The table below lists the mean nearest-neighbour distance and work function of 13 films that contain tellurium, calculated with r2SCAN in VASP 6.6.1.

```
crystal	crystal structure	film	mean nearest-neighbour distance (Å)	work function (eV)
LaTe(110)	rock salt	11.3 Å	3.1784	2.686
Sn3Te2Se(010)	C2/m	6.6 Å	2.9769	4.261
Sn4PbTe4Se(100)	I4/mmm	6.6 Å	2.9546	4.335
Zr5Te4(110)	I4/m	15.2 Å	2.9268	3.572
LaAsTe(010)	Pnma	6.2 Å	2.9063	4.063
TaTe4(100)	P4/mcc	19.9 Å	2.8872	4.806
PtTe(10-10)	NiAs type	3.7 Å	2.7455	4.784
PdTe(10-10)	NiAs type	7.2 Å	2.7341	4.870
ReTe2(001)	Pa-3	6.5 Å	2.6943	4.090
FePdTe2(11-20)	P-3m1	8.0 Å	2.6569	4.863
Ta4InTe4Se4(001)	F-43m	11.0 Å	2.6093	4.742
ZnCuTe2(11-20)	P3m1	4.1 Å	2.4779	5.464
ReTeS(001)	F-43m	15.0 Å	2.4752	4.793
```

At the top of the work function range sits ZnCuTe2(11-20) with 5.464 eV. At the bottom is LaTe(110) with 2.686 eV. Mean nearest-neighbour distance and work function tend to move in opposite directions here, with some exceptions. Compare TaTe4(100) with ReTe2(001). The mean nearest-neighbour distance of TaTe4(100) is larger (2.8872 Å against 2.6943 Å), yet its work function (4.806 eV) is larger than that of ReTe2(001) (4.090 eV).